The table holds 15 crystals that contain scandium with their shear modulus, density, transverse speed of sound and longitudinal speed of sound, all calculated with PET-OMAD-S using UPET 0.3.1.

```
crystal              shear modulus (GPa)  density (g/cm³)  transverse speed of sound (km/s)  longitudinal speed of sound (km/s)
ScTaMo2 (P2/m)                        54            10.34                               2.3                               4.787
ScSb (rock salt)                      36             5.67                               2.5                               4.533
Sc3ZrRu4 (Im-3m)                      59             8.16                               2.7                               5.306
ScInN2 (Pmc2_1)                       42             5.27                               2.8                               6.047
Sc4Ni3PdSb4 (P-43m)                   57             6.93                               2.9                               5.110
Sc4SbAs3 (Pm-3m)                      44             5.18                               2.9                               5.172
Sc4Ga3PN8 (Pm)                        50             4.48                               3.3                               6.918
ScNbO4 (P2/c)                         61             4.85                               3.5                               7.130
LuScInN3 (Imm2)                      119             8.57                               3.7                               6.419
Sc2PC2 (I4/mmm)                       67             3.91                               4.2                               7.792
ScZr3B2C4 (Amm2)                      96             5.56                               4.2                               7.383
Sc2Al3GaN6 (Cm)                      151             4.71                               5.7                               9.442
Sc2Al3GaN6 (P-1)                     160             4.70                               5.8                               9.601
Sc3AlN4 (Pm-3m)                      167             4.29                               6.2                              10.102
ScTi2B6 (R-3m)                       224             4.30                               7.2                              10.793
```

The density of ScTaMo2, 10.34 g/cm³, is the highest density here, while that of Sc2PC2, 3.91 g/cm³, is the lowest density. Crystals with a higher longitudinal speed of sound mostly have a lower density, though not in every case. LuScInN3 and ScSb do not fit the trend: longitudinal speed of sound 6.419 km/s against 4.533 km/s, yet density 8.57 g/cm³ against 5.67 g/cm³, so the density of LuScInN3 is higher.